Crystals that contain caesium: band gaps

For 7 crystals that contain caesium, the table gives the band gaps as calculated with PW91 in FLEUR MaX-R8.1. Before these calculations, the crystal structures had been relaxed with PBE. The mean atomic mass is not a calculated result but follows from the formula.

```
crystal                     band gap (eV)  mean atomic mass (u)
Cs2AgSbI6 (P4/mmm)                   0.00                   126
Cs2CuAsI6 (Fm-3m)                    0.00                   117
CsSnI2Cl (P4/mmm)                    0.50                   108
CsCl (rock salt)                     4.90                    84
CsRbCl2 (P4/mmm)                     4.90                    72
CsCdCl3 (cubic perovskite)           1.68                    70
CsRbH2 (R-3m)                        2.54                    55
```

Crystals with a higher mean atomic mass mostly have a smaller band gap. One exception is CsCl compared with CsCdCl3: a higher mean atomic mass (84 u against 70 u), but a larger band gap (4.90 eV against 1.68 eV). Averaged over the 3 crystals that contain iodine, the band gap is 0.17 eV. For the others it is 3.51 eV.